## The volume per atom, net spin moment per atom and formation energy of crystals that contain europium from calculation

The volume per atom, net spin moment per atom and formation energy reported here for 9 crystals that contain europium are calculated values. I obtained them with PBE, as implemented in the unnamed code, and list them in the table. Unlike the other columns, the mean atomic mass is not a result of the calculations but is fixed by the formula.

```
crystal,structure,volume per atom (Å³),net moment per atom (μB),formation energy (eV/atom),mean atomic mass (u)
NaEuInHg,P4/nmm,28.2,1.78,-0.3458,122.6
Eu2TeS,P4/mmm,30.4,3.49,-1.8359,115.9
KEuAl2Au2,Cm,24.3,1.16,-0.3686,106.5
EuCdTeS,R3m,27.9,1.75,-1.1044,106.0
Ba3EuO4,Pm-3m,20.5,0.87,-2.5223,78.5
SrEuS2,P4/mmm,26.5,1.75,-2.1623,75.9
SrEuO2,P4/mmm,16.9,1.75,-2.7327,67.9
BaEuSi4,P-3m1,23.1,1.15,-0.4359,66.9
Sr3EuSi8,R32,23.2,0.57,-0.3785,53.3
```

- Of the crystals in the table, Eu2TeS has the largest net spin moment per atom, 3.49 μB, and Sr3EuSi8 has the smallest, 0.57 μB.
- The net spin moment per atom and the mean atomic mass broadly go together in this table. A larger net spin moment per atom usually comes with a higher mean atomic mass.
- I find a departure from this tendency in SrEuS2 and KEuAl2Au2. The net spin moment per atom is 1.75 μB for SrEuS2 and 1.16 μB for KEuAl2Au2, so it is larger for SrEuS2, yet the mean atomic mass of SrEuS2, 75.9 u, is lower than the 106.5 u of KEuAl2Au2.
- I find a clear difference in mean atomic mass between NaEuInHg and SrEuO2, 122.6 u against 67.9 u, even though their net spin moments per atom are close at 1.78 μB and 1.75 μB.
- The mean net spin moment per atom is 2.33 μB among the 3 crystals that contain sulfur and 1.21 μB among those that do not.

The densities obtained with PBE are expected to be slightly below measured values, because PBE usually gives slightly larger volumes.